The following table gives the distance to the site's neighbours and substitution energy of 12 point defects in crystals that contain silicon, as calculated in VASP 6.6.1 with PBE.

| crystal | crystal structure | defect | mean distance to neighbours (Å) | substitution energy (eV) |
|---|---|---|---|---|
| Si5GeC4 | Cm | Ga-doped, cell of 30 atoms | 2.03 | 0.280 |
| Si4SnC5 | P3m1 | Nb-doped, cell of 40 atoms | 2.05 | -1.208 |
| Si3Ge3N8 | P-6 | Sb-doped, cell of 28 atoms | 2.05 | 3.885 |
| Si3GeC2 | I-4m2 | Al-doped, cell of 30 atoms | 2.06 | -1.107 |
| Si7Sn | P-43m | C-doped, cell of 32 atoms | 2.07 | 1.415 |
| HfTiSi2C4 | P3m1 | In-doped, cell of 32 atoms | 2.23 | 2.761 |
| Si4GeC3 | P-43m | As-doped, cell of 32 atoms | 2.26 | -1.342 |
| Hf2Si2SeS | P4mm | C-doped, cell of 24 atoms | 2.35 | 3.483 |
| Cr2MoSi6 | C222 | V-doped, cell of 36 atoms | 2.54 | -0.214 |
| TiSi | Pnma | Al-doped, cell of 32 atoms | 2.63 | 0.892 |
| Ti3TaSi8 | C222 | Hf-doped, cell of 24 atoms | 2.74 | 0.331 |
| Ti3TaSi4 | Pmmm | W-doped, cell of 32 atoms | 2.77 | 0.640 |

The distance to the site's neighbours does not follow the substitution energy in any clear way across this set. All defects considered here are neutral. Their energies refer to atoms exchanged with the pure elements.